# Crystals that contain nitrogen: calculated band gaps

Using GPAW with r2SCAN+D3(BJ), we computed the band gaps of 14 crystals that contain nitrogen, and the table reports the results. The crystal structures had been relaxed with r2SCAN before these calculations. The mean atomic mass in the table is not a result of the calculations but follows directly from the formula.

| crystal | structure | band gap (eV) | mean atomic mass (u) |
|---|---|---|---|
| NaN3 | R-3m | 4.4 | 16.3 |
| AlBN2 | Pmc2_1 | 4.8 | 16.5 |
| AlSiCN | P3m1 | 3.9 | 20.3 |
| AlN | rock salt | 5.5 | 20.5 |
| Al5Ga3N8 | Pm | 3.9 | 28.5 |
| Al5Ga3N8 | P1 | 4.0 | 28.5 |
| AlGa2N3 | Immm | 1.9 | 34.7 |
| AlGaPN | P3m1 | 0.0 | 35.4 |
| Al4SbPN2 | Pm | 0.0 | 36.1 |
| GaN | zinc blende | 2.3 | 41.9 |
| GaN | rock salt | 1.1 | 41.9 |
| InSiCN | P3m1 | 1.9 | 42.2 |
| Ge5SnN8 | Pm | 2.1 | 42.4 |
| Ga3AsN2 | P3m1 | 0.0 | 52.0 |

The band gap and the mean atomic mass broadly move in opposite directions: a larger band gap usually goes with a lower mean atomic mass. Compared with AlGaPN, Ge5SnN8 has a larger band gap (2.1 eV versus 0.0 eV) but a mean atomic mass that is higher (42.4 u versus 35.4 u), contrary to the general tendency.